Each row of the table is one of 11 crystals that contain iodine. The Young's modulus, refractive index and bulk modulus are given for each. The calculations used PBEsol and were run in Quantum ESPRESSO 7.5.

| crystal | Young's modulus (GPa) | long-wavelength refractive index | bulk modulus (GPa) |
|---|---|---|---|
| Rb4IF3 (Pm-3m) | 22 | 1.50 | 16 |
| RbI (rock salt) | 14 | 1.69 | 11 |
| Cs3NaI4 (Pm-3m) | 12 | 1.72 | 11 |
| Rb3LiI4 (Pm-3m) | 15 | 1.75 | 12 |
| Cs4IBr3 (Im-3m) | 22 | 1.81 | 15 |
| Cs2IBr (P4/mmm) | 13 | 1.83 | 11 |
| CsRb2I3 (P-3m1) | 19 | 1.85 | 13 |
| Li4IBr3 (Pm-3m) | 43 | 1.94 | 27 |
| CaIF (P4/nmm) | 34 | 1.96 | 20 |
| Li4I3Br (Pm-3m) | 38 | 2.03 | 24 |
| MgAlSe2I (P2/m) | 44 | 2.58 | 34 |

Which crystal has the highest refractive index? It is MgAlSe2I, at 2.58. The lowest belongs to Rb4IF3, at 1.50. A rough rule holds in this set. A higher Young's modulus tends to come with a higher refractive index. Treat it as a tendency only.

The trend does not hold for every pair. Compare Rb4IF3 with Cs2IBr. The Young's modulus of Rb4IF3 is 22 GPa, that of Cs2IBr is 13 GPa. But the refractive index of Rb4IF3 is lower, at 1.50 against 1.83. In this table, 4 crystals contain rubidium. Their mean refractive index is 1.70. The remaining crystals average 1.98.